### Crystals that contain tungsten and their calculated band gap and effective hole mass

The following table summarizes the band gap and effective hole mass of 13 crystals that contain tungsten, as calculated with CP2K at the rev-vdW-DF2 level. The atomic positions and cell parameters had been optimized with PBE+D3(BJ) before these calculations were performed. The mean atomic mass is included for reference and is derived from the chemical formula rather than from the calculations.

<table>
<tr><th>crystal</th><th>structure</th><th>band gap (eV)</th><th>hole mass (mₑ)</th><th>mean atomic mass (u)</th></tr>
<tr><td>W2Mo2SeS7</td><td>Cm</td><td>0.775</td><td>0.700</td><td>71.91</td></tr>
<tr><td>W3MoS8</td><td>Pmm2</td><td>0.797</td><td>0.645</td><td>75.33</td></tr>
<tr><td>Cu2WSe2S2</td><td>Fmm2</td><td>1.183</td><td>0.682</td><td>76.14</td></tr>
<tr><td>W2MoSeS5</td><td>Cm</td><td>0.794</td><td>0.656</td><td>78.10</td></tr>
<tr><td>WMo2Se3S3</td><td>Cm</td><td>0.744</td><td>0.763</td><td>78.76</td></tr>
<tr><td>WMoSe2S2</td><td>Pm</td><td>0.703</td><td>0.779</td><td>83.64</td></tr>
<tr><td>W4SeS7</td><td>Pm</td><td>0.816</td><td>0.646</td><td>86.56</td></tr>
<tr><td>W2MoSe3S3</td><td>Cm</td><td>0.791</td><td>0.745</td><td>88.52</td></tr>
<tr><td>WSeS</td><td>P6_3mc</td><td>0.776</td><td>0.706</td><td>98.29</td></tr>
<tr><td>WMoTeSe3</td><td>Pmn2_1</td><td>0.673</td><td>1.007</td><td>107.38</td></tr>
<tr><td>W3MoTe4Se4</td><td>Pmm2</td><td>0.700</td><td>1.081</td><td>122.81</td></tr>
<tr><td>W4Te3Se5</td><td>Cm</td><td>0.747</td><td>0.930</td><td>126.08</td></tr>
<tr><td>WMoTe4</td><td>Cm</td><td>0.685</td><td>1.300</td><td>131.70</td></tr>
</table>

The band gap ranges from 0.673 eV for WMoTeSe3 to 1.183 eV for Cu2WSe2S2. On the whole, crystals with a larger band gap are found to have a smaller effective hole mass.

An exception is found for Cu2WSe2S2 and W3MoS8. The band gap of Cu2WSe2S2 is larger (1.183 eV against 0.797 eV), yet its effective hole mass is larger (0.682 mₑ against 0.645 mₑ). The trend is not followed by W2MoSe3S3 and W2Mo2SeS7 either. With 0.791 eV, W2MoSe3S3 has the larger band gap of the two (compared with 0.775 eV for W2Mo2SeS7), but its effective hole mass of 0.745 mₑ is larger than that of W2Mo2SeS7, 0.700 mₑ. The mean band gap amounts to 0.740 eV for the 9 crystals that contain molybdenum and to 0.881 eV for the others.